# Minimum direct gaps of crystals that contain oxygen

For 12 crystals that contain oxygen we compute the minimum direct gaps with TASK, using GPAW 26.7.0, and collect the results in the table below. We take the crystal structures from relaxations carried out beforehand with r2SCAN. We derive the mean atomic mass from the formula alone, not from the calculations.

\begin{tabular}{lrrr}
\hline
crystal & structure & minimum direct gap (eV) & mean atomic mass (u) \\
\hline
Hf2TiSnO8 & I-42m & 3.3 & 54.30 \\
Hf2SiSnO8 & I-4m2 & 5.2 & 52.65 \\
SrO & rock salt & 5.1 & 51.81 \\
MgO & P4\_2/mnm & 5.9 & 20.15 \\
Ca3ZnO4 & Cmmm & 4.9 & 31.20 \\
Mg3ZnO4 & Cmmm & 5.5 & 25.29 \\
SrCaSn2O6 & Fm-3m & 3.2 & 46.11 \\
SiGeO4 & Pnc2 & 5.1 & 27.45 \\
ZnCO3 & R-3c & 6.2 & 25.08 \\
SrSn2PbO6 & Fm-3m & 3.0 & 62.82 \\
AgNbO3 & cubic perovskite & 2.3 & 49.75 \\
SiGeO4 & Cmmm & 4.9 & 27.45 \\
\hline
\end{tabular}

On the whole, the minimum direct gap falls as the mean atomic mass rises, although the trend admits exceptions. Hf2SiSnO8 and Ca3ZnO4 depart from the trend. With a mean atomic mass of 52.65 u, Hf2SiSnO8 exceeds Ca3ZnO4 (31.20 u), yet the minimum direct gap of Hf2SiSnO8, 5.2 eV, is larger than that of Ca3ZnO4, 4.9 eV. For the minimum direct gap, ZnCO3 marks the upper end of the table at 6.2 eV, and AgNbO3 marks the lower end at 2.3 eV. For the 4 crystals that contain tin, the minimum direct gap averages 3.7 eV. The remaining crystals average 5.0 eV.